# Calculated mean nearest-neighbour distance and density for crystals of space group P4/mmm

This table covers 12 crystals of space group P4/mmm. Listed are mean nearest-neighbour distance and density, calculated at the MS2 level with GPAW. The mean atomic mass is not a calculated result. It follows from the formula.

```
crystal    mean nearest-neighbour distance (Å)  mean atomic mass (u)  density (g/cm³)
InHF2                                    1.976                  38.5              3.9
CaTiSO2                                  2.204                  30.4              3.4
MgGa6Pd                                  2.597                  68.6              6.3
NiCu                                     2.456                  61.1              9.4
Li4SeS                                   2.500                  23.1              2.3
Zr2CN                                    2.313                  52.1              7.0
GaAlN2                                   2.077                  31.2              5.8
SbHF2                                    2.114                  40.2              3.4
Pb2SeS                                   3.016                 131.4              7.9
BaFe2PbO6                                2.097                  55.2              7.8
TiPbSO2                                  2.233                  63.8              6.9
CaSnSe2                                  2.976                  79.2              5.0
```

- Density generally follows mean atomic mass: crystals whose mean atomic mass is higher mostly have a higher density.
- The tendency does not hold for CaSnSe2 and Zr2CN. With mean atomic mass values of 79.2 u and 52.1 u, the density of CaSnSe2 is lower: 5.0 g/cm³ against 7.0 g/cm³.
- Density is mean atomic mass over volume per atom. For CaSnSe2 the mean atomic mass is higher than for Zr2CN, but the volume per atom is larger as well, 26.4 Å³ against 12.4 Å³. That makes CaSnSe2 the less dense of the two.
- Mean density is 7.5 g/cm³ for the 3 crystals that contain lead and 5.2 g/cm³ for the rest.
- The highest density in the table belongs to NiCu at 9.4 g/cm³, the lowest to Li4SeS at 2.3 g/cm³.